Calculated net spin moments per atom for crystals that contain oxygen

The table lists the net spin moments per atom of 12 crystals that contain oxygen, calculated with vdW-DF2 in SIESTA 5.4.2. The calculations start from structures already relaxed with PBEsol. The mean atomic mass does not come from the calculations. It follows from the formula.

```
crystal,structure,net moment per atom (μB),mean atomic mass (u)
TiTa3O8,P2/m,0.056,59.89
SrCaScIrO6,F-43m,0.000,46.09
SrCaScReO6,F-43m,0.075,45.49
Sr3Fe2CuO6,P4/mmm,0.522,44.51
BaSrCr2O6,Fm-3m,0.000,42.49
HfTi2VO8,P-4m2,0.082,37.76
TiNi4SiO8,F-43m,0.571,31.34
K2FeO3,Cmcm,0.000,30.34
MgCoO2,P3m1,0.744,28.81
VO2,rutile,0.333,27.65
VAlO3,R-3,0.400,25.18
Li2FeO3,Cmc2_1,0.000,19.62
```

The net spin moment per atom and the mean atomic mass show no clear relation in this table.

Whether every one of these crystals can be made remains open, since calculations of this kind do not show it. Some exist only on paper.